For 17 crystals of space group P4/mmm that contain iodine, the mean nearest-neighbour distance and maximum zone-centre phonon frequency without LO shift were calculated with PET-MAD-S 1.6, using UPET 0.3.1, and the results are collected in the following table.

| crystal | mean nearest-neighbour distance (Å) | max. phonon at Γ, no LO shift (cm⁻¹) |
|---|---|---|
| ScP2S4I | 2.42 | 347.2 |
| CaAg2IN | 2.49 | 406.5 |
| ScAs2S4I | 2.54 | 277.5 |
| Li4PbSe2I2 | 2.69 | 416.7 |
| ScSb2S4I | 2.69 | 279.7 |
| ScBi2S4I | 2.76 | 280.4 |
| NaCuI2 | 3.01 | 193.9 |
| Cs2LiGaI6 | 3.06 | 209.2 |
| Sn2SbI | 3.18 | 117.7 |
| Cs2GeSnI6 | 3.25 | 122.3 |
| CdPbI4 | 3.33 | 107.2 |
| K2SnPbI6 | 3.35 | 127.0 |
| Rb5ICl4 | 3.36 | 167.2 |
| Na2SnPbI6 | 3.37 | 128.9 |
| Li2SnPbI6 | 3.37 | 128.5 |
| RbTlPb2I6 | 3.39 | 126.9 |
| Ba2NaTlI6 | 3.60 | 135.8 |

In general, the mean nearest-neighbour distance decreases as the maximum zone-centre phonon frequency without LO shift increases, although the correspondence is not strict. One departure concerns Ba2NaTlI6 and Sn2SbI. With a maximum zone-centre phonon frequency without LO shift of 135.8 cm⁻¹, Ba2NaTlI6 exceeds Sn2SbI (117.7 cm⁻¹), while its mean nearest-neighbour distance, at 3.60 Å, is larger than that of Sn2SbI, at 3.18 Å.